The table below lists the band gaps on the k-point mesh of 15 crystals of space group R-3c that contain oxygen, as calculated with r2SCAN in VASP. The geometries were taken from an earlier relaxation carried out with PBE+U. Zero stands for any gap under 0.1 eV. No calculation is needed for the mean atomic mass, which is determined by the formula of each crystal.

| crystal | gap on the k-point mesh (eV) | mean atomic mass (u) |
|---|---|---|
| CrBO3 | 2.13 | 22.2 |
| Ca3ScFeO6 | 1.51 | 28.8 |
| Ca3MnZnO6 | 2.84 | 30.6 |
| BaTiFe2O6 | 1.79 | 39.3 |
| Ca3TbNiO6 | 0.00 | 39.4 |
| Sr3NiRuO6 | 0.00 | 47.1 |
| Sr3NiRhO6 | 0.00 | 47.3 |
| Sr3FeSbO6 | 0.00 | 48.8 |
| Cd3FeCoO6 | 0.48 | 49.8 |
| Ba3NaVO6 | 2.15 | 52.9 |
| CrCd3RhO6 | 0.18 | 53.5 |
| Sr3MnIrO6 | 0.00 | 55.1 |
| Ba3CrCoO6 | 1.86 | 56.3 |
| Ba3NdCoO6 | 1.95 | 64.7 |
| Ba3MnHgO6 | 2.07 | 69.4 |

No clear relation between the mean atomic mass and the band gap on the k-point mesh can be seen in this table. A mean band gap on the k-point mesh of 0.00 eV is obtained for the 4 crystals that contain strontium, and one of 1.54 eV for the rest. If Ba3NaVO6 is compared with CrCd3RhO6, the values of mean atomic mass, 52.9 u and 53.5 u, are seen to be close, while those of band gap on the k-point mesh, 2.15 eV and 0.18 eV, are not.